Films with (110) faces: mean nearest-neighbour distance and work function

The table lists mean nearest-neighbour distance and work function for 10 films with (110) faces. All values were calculated with PBE in Quantum ESPRESSO.

| crystal | crystal structure | film | mean nearest-neighbour distance (Å) | work function (eV) |
|---|---|---|---|---|
| InBi(110) | zinc blende | 14.5 Å | 2.954 | 4.13 |
| AuSn4(110) | Ccce | 5.8 Å | 2.816 | 4.19 |
| LuSe(110) | rock salt | 8.0 Å | 2.777 | 3.34 |
| Li3Al5Ag2(110) | – | 11 Å, Ag at the surface | 2.717 | 4.48 |
| AlRu(110) | CsCl type | 10.6 Å | 2.588 | 4.73 |
| MoSiGe(110) | I4mm | 6.9 Å | 2.579 | 4.22 |
| NiCu3(110) | Pmmm | 6.2 Å | 2.501 | 4.86 |
| LaNiSi(110) | I4_1md | 4.4 Å | 2.420 | 3.00 |
| HfCoSi(110) | half-Heusler | 6.1 Å | 2.366 | 4.03 |
| LiInO(110) | P4/mmm | 4.3 Å | 2.127 | 3.74 |

In this table, the mean nearest-neighbour distance and the work function show no clear relation. The work function is largest for NiCu3(110) (4.86 eV) and smallest for LaNiSi(110) (3.00 eV).